## A look at formation energy, density and volume per atom across crystals of space group C222

Here are 8 crystals of space group C222, and for each one we've got the formation energy, density and volume per atom, computed with PBE using VASP 6.6.1.

```
crystal     formation energy (eV/atom)  density (g/cm³)  volume per atom (Å³)
TiSi2O6                         -2.864            2.306                  16.0
TiGe2O6                         -2.068            2.946                  18.1
TiSn2O6                         -1.865            3.142                  22.4
ZrTi2MoSi8                      -0.516            4.805                  14.6
Ti3Si4Ge2                       -0.479            4.993                  14.8
Ta2WMoSi8                       -0.354            8.398                  14.3
Al8CuAg3                        -0.011            4.861                  17.2
Cr2MoGe6                         0.039            8.063                  14.5
```

Crystals with a higher density mostly have a smaller volume per atom. TiSn2O6 and TiSi2O6 don't follow the trend. The density of TiSn2O6 is 3.142 g/cm³, that of TiSi2O6 2.306 g/cm³, yet TiSn2O6 has the larger volume per atom: 22.4 Å³ against 16.0 Å³.

Compare the mean atomic masses: 42.36 u for TiSn2O6 and 22.23 u for TiSi2O6. That difference is the whole story of why TiSn2O6 is denser, even with its larger volume per atom. Of all the crystals listed, TiSn2O6 comes out with the largest volume per atom, 22.4 Å³, while Ta2WMoSi8 has the smallest, 14.3 Å³. Of the crystals listed, 3 contain oxygen. Their volume per atom averages 18.8 Å³, against 15.1 Å³ for the remaining ones. Look at TiSi2O6 16.0 Å³, TiGe2O6 18.1 Å³, TiSn2O6 22.4 Å³. Only one element changes, going down the group, and volume per atom goes up steadily.